Calculated Young's modulus, lattice parameter c, elastic constant C13 and basal-plane Drude plasma energy for crystals of space group I-4m2 that contain carbon

For 8 crystals of space group I-4m2 that contain carbon, I give the Young's modulus, lattice parameter c, elastic constant C13 and basal-plane Drude plasma energy below. These are calculated values, obtained with PBEsol as implemented in the unnamed code.

```
crystal   Young's modulus (GPa)  c (Å)  C13 (GPa)  basal-plane Drude plasma energy (eV)
Ta2Mo2CN                 400.21  8.027     174.88                                 4.262
WMoC                     479.57  7.985     173.90                                 4.897
VWC                      354.81  8.039     150.64                                 4.466
TiWC                     281.00  8.497     136.58                                 3.325
VMoC                     333.27  8.065     135.66                                 4.279
Ti2Mo2CN                 250.74  8.425     132.36                                 3.511
TiMoC                    266.37  8.486     127.57                                 3.232
NbVC                     192.08  8.451     121.33                                 3.652
```

I find the highest basal-plane Drude plasma energy for WMoC (4.897 eV) and the lowest for TiMoC (3.232 eV). Crystals with a larger lattice parameter c mostly have a lower basal-plane Drude plasma energy, though not in every case. Compare VWC with Ta2Mo2CN: VWC has the larger lattice parameter c (8.039 Å versus 8.027 Å), but a basal-plane Drude plasma energy (4.466 eV) that is higher than that of Ta2Mo2CN (4.262 eV). For the 3 entries that contain titanium, the mean basal-plane Drude plasma energy comes to 3.356 eV. For the others it is 4.311 eV.